### Gap between filled and empty levels, maximum shift of a host atom and outward shift of the neighbours of point defects in crystals that contain hafnium

The table lists the gap between filled and empty levels, maximum shift of a host atom and outward shift of the neighbours of 10 point defects in crystals that contain hafnium, calculated with PBEsol in the unnamed plane-wave code.

<table>
<tr><th>crystal</th><th>crystal structure</th><th>defect</th><th>gap between filled and empty levels (eV)</th><th>max. shift of a host atom (Å)</th><th>mean outward shift of neighbours (Å)</th></tr>
<tr><td>ZrHf3O8</td><td>P-4m2</td><td>Zr-on-Hf antisite (site 2 of 2), cell of 48 atoms</td><td>4.300</td><td>0.01</td><td>0.0</td></tr>
<tr><td>ZrHfO4</td><td>Pc</td><td>Zr-on-Hf antisite, cell of 24 atoms</td><td>3.923</td><td>0.01</td><td>0.0</td></tr>
<tr><td>HfPbO3</td><td>Pbam</td><td>Hf vacancy, cell of 39 atoms</td><td>0.762</td><td>0.78</td><td>0.2</td></tr>
<tr><td>ZrHfSi2O8</td><td>C2/m</td><td>Si vacancy, cell of 35 atoms</td><td>0.745</td><td>0.90</td><td>0.6</td></tr>
<tr><td>ZrHfSO3</td><td>Pmm2</td><td>S vacancy, cell of 23 atoms</td><td>0.659</td><td>0.27</td><td>-0.3</td></tr>
<tr><td>Hf2N2O</td><td>C2/m</td><td>Hf vacancy (next to 4 N and 2 O), cell of 29 atoms</td><td>0.448</td><td>0.80</td><td>0.2</td></tr>
<tr><td>HfSiC2</td><td>Cm</td><td>Hf vacancy (site 1 of 4), cell of 31 atoms</td><td>0.395</td><td>1.18</td><td>0.4</td></tr>
<tr><td>ZrHf2Te2S4</td><td>–</td><td>Zr-on-Hf antisite, sheet, cell of 36 atoms</td><td>0.335</td><td>0.02</td><td>0.0</td></tr>
<tr><td>HfSiO4</td><td>F-43m</td><td>Hf vacancy, cell of 23 atoms</td><td>0.316</td><td>0.82</td><td>0.2</td></tr>
<tr><td>HfTiO4</td><td>P2_1</td><td>O vacancy (site 1 of 4), cell of 23 atoms</td><td>0.306</td><td>0.14</td><td>0.0</td></tr>
</table>

In general, the outward shift of the neighbours is larger where the maximum shift of a host atom is larger. The S vacancy in ZrHfSO3 has a larger maximum shift of a host atom than the Zr-on-Hf antisite in ZrHf3O8, 0.27 Å against 0.01 Å. Its outward shift of the neighbours is nevertheless smaller, -0.3 Å against 0.0 Å. Crystals that contain silicon, 3 in number, have a mean maximum shift of a host atom of 0.97 Å, while the rest average 0.29 Å.